# Sheets that contain sulfur and their density of states near the Fermi level and work function

The table lists the density of states near the Fermi level and work function of 7 sheets that contain sulfur, calculated with LDA in GPAW. The calculations used structures that had previously been relaxed with rev-vdW-DF2.

| crystal | form | DOS within 0.2 eV of the Fermi level (states/eV per atom) | work function (eV) |
|---|---|---|---|
| NbS2 | 2 layers | 0.903 | 6.4 |
| HfVTe2S2 | single layer | 0.685 | 5.3 |
| Ga2FeS4 | single layer | 0.667 | 4.4 |
| NiSBr | 2 layers | 0.627 | 5.7 |
| Ti2W2Te7S | single layer | 0.610 | 5.1 |
| MnSeS | 2 layers | 0.511 | 5.6 |
| HfCrTe2S2 | single layer | 0.406 | 5.4 |

Across the table, the work function spans from 4.4 eV for Ga2FeS4 up to 6.4 eV for NbS2. The density of states near the Fermi level does not follow the work function in any clear way here.